Using SevenNet-0+D3(BJ) as implemented in SevenNet 0.13.0, we computed the mean nearest-neighbour distance, maximum zone-centre phonon frequency without LO shift and density of 13 crystals that contain sulfur. The table below summarizes these values.

| crystal | mean nearest-neighbour distance (Å) | max. phonon at Γ, no LO shift (cm⁻¹) | density (g/cm³) |
|---|---|---|---|
| In4Se3S (P3m1) | 2.630 | 263 | 5.23 |
| Al4TeSeS2 (P3m1) | 2.428 | 457 | 3.28 |
| Bi2Sb2Te3S3 (R3m) | 2.918 | 226 | 6.68 |
| CdHg2S3 (P3m1) | 2.553 | 281 | 6.54 |
| In2SeS (P-6m2) | 2.598 | 284 | 5.10 |
| Bi3SbTe4S2 (Cm) | 2.920 | 218 | 7.27 |
| In4TeSeS2 (R3m) | 2.641 | 257 | 5.30 |
| Au2SO4 (Fddd) | 1.663 | 969 | 6.99 |
| AuBS2 (I-42d) | 2.062 | 547 | 7.32 |
| Sb4Te3S3 (C2/m) | 2.786 | 224 | 5.68 |
| InS (C2/m) | 2.567 | 287 | 5.26 |
| In3Se2S (Cm) | 2.594 | 268 | 5.19 |
| Hf4SN4O (Cm) | 2.039 | 810 | 6.84 |

Among these crystals, Au2SO4 has the highest maximum zone-centre phonon frequency without LO shift at 969 cm⁻¹, while Bi3SbTe4S2 has the lowest at 218 cm⁻¹. In general, the mean nearest-neighbour distance is smaller where the maximum zone-centre phonon frequency without LO shift is higher, although the trend is not strict. Compare Bi2Sb2Te3S3 with Sb4Te3S3. The maximum zone-centre phonon frequency without LO shift is higher for Bi2Sb2Te3S3 (226 cm⁻¹ against 224 cm⁻¹), but the mean nearest-neighbour distance of Bi2Sb2Te3S3 is larger (2.918 Å against 2.786 Å). For the 3 crystals that contain antimony, the mean maximum zone-centre phonon frequency without LO shift comes to 223 cm⁻¹, against 442 cm⁻¹ for all others.